**Formation energy and volume per atom of crystals that contain germanium: Calculated Values**

The table lists the formation energy and volume per atom of 15 crystals that contain germanium, calculated with PBEsol in GPAW. Of the quantities shown, the mean atomic mass is the one set by the formula alone.

```
crystal            formation energy (eV/atom)  mean atomic mass (u)  volume per atom (Å³)
GeO2 (Ima2)                           -1.6076                 34.88                 19.18
Sr4GeBr4 (P-43m)                      -1.5092                 82.53                 39.78
Pd5PtGe3 (Amm2)                       -0.5634                105.01                 14.86
HfTiSi2Ge2 (C2)                       -0.5499                 71.30                 15.68
Mo3Si5Ge (Cm)                         -0.5285                 55.66                 13.56
Pd3PtGe4 (Cmc2_1)                     -0.5244                100.61                 15.90
Nb2MoSi5Ge (Cm)                       -0.5243                 54.98                 14.34
Fe3Rh3Si2Ge (P-6)                     -0.4002                 67.23                 13.20
MoGe2 (P6_222)                        -0.2172                 80.40                 14.83
SiGe5 (P3m1)                           0.0105                 65.21                 22.44
NiAuPdGe (P3m1)                        0.0165                108.68                 14.77
Ge2Sn (C2/m)                           0.0289                 87.99                 26.55
Si3Ge5 (Pm)                            0.0328                 55.93                 21.77
Si3GeC2 (C222_1)                       0.1669                 30.15                 13.32
Si4Ge3C (Amm2)                         0.2597                 42.78                 18.25
```

At 39.78 Å³, the volume per atom of Sr4GeBr4 is the largest in the set, and at 13.20 Å³, that of Fe3Rh3Si2Ge is the smallest. Sorting by the volume per atom leaves the mean atomic mass without a clear pattern. For Fe3Rh3Si2Ge, the volume per atom is 13.20 Å³ and the mean atomic mass 67.23 u. For Si3GeC2, these are 13.32 Å³ and 30.15 u, close in the first but not in the second.